Table of density of states near the Fermi level and mean nearest-neighbour distance for crystals that contain silicon

This report covers 6 crystals that contain silicon. Their density of states near the Fermi level and mean nearest-neighbour distance were obtained from PBEsol calculations carried out with VASP. The mean atomic mass is not a calculated property here. It is taken straight from the composition given by the formula.

```
crystal    structure  DOS within 0.2 eV of the Fermi level (states/eV per atom)  mean atomic mass (u)  mean nearest-neighbour distance (Å)
SiSnC8            Cm                                                      0.089                 24.29                               1.6447
NbAlSiC        P-3m1                                                      0.422                 40.00                               2.2771
CoSiGe      P6_3/mmc                                                      0.589                 53.22                               2.3747
Ni3PtSi4        Cmmm                                                      0.333                 60.44                               2.4536
Si7Pb3         I-4m2                                                      0.323                 81.82                               2.5149
Ta3Nb3Si2        R32                                                      1.139                109.72                               2.6078
```

Sorted from the largest mean nearest-neighbour distance to the smallest mean nearest-neighbour distance, the list starts with Ta3Nb3Si2 at 2.6078 Å and ends with SiSnC8 at 1.6447 Å. Every crystal holds the same position whether the table is ordered by mean atomic mass or by mean nearest-neighbour distance.